In this table you will find 9 crystals that contain oxygen. I computed their electronic permittivity and static permittivity with PBEsol, running the unnamed code.

| crystal | structure | electronic relative permittivity | static relative permittivity |
|---|---|---|---|
| Sc2TiSnO7 | Cm | 4.2 | 12 |
| MgHfAl2O6 | R3 | 3.8 | 13 |
| Y2CdSiO6 | R-3 | 4.5 | 17 |
| ScGaO3 | Cm | 4.6 | 18 |
| Ba4Ta2O9 | P6_3/m | 3.9 | 18 |
| SrCaTi2O6 | R3 | 4.7 | 18 |
| ZrO2 | P2_1/c | 5.3 | 21 |
| SiGe2SnO8 | Immm | 4.3 | 35 |
| NbSbO4 | P2_1/c | 6.2 | 37 |

On the whole, crystals with a higher electronic permittivity also have a higher static permittivity, though the rule is not strict. I would point to SrCaTi2O6 and SiGe2SnO8 as a case that goes against this. Although SrCaTi2O6 has the higher electronic permittivity (4.7, compared with 4.3), its static permittivity (18) is lower than that of SiGe2SnO8 (35). Another exception I want to point out is Y2CdSiO6 against Ba4Ta2O9: Y2CdSiO6 has the higher electronic permittivity (4.5 versus 3.9), but its static permittivity of 17 is lower than the 18 of Ba4Ta2O9. The static permittivity ranges from 12 for Sc2TiSnO7 up to 37 for NbSbO4.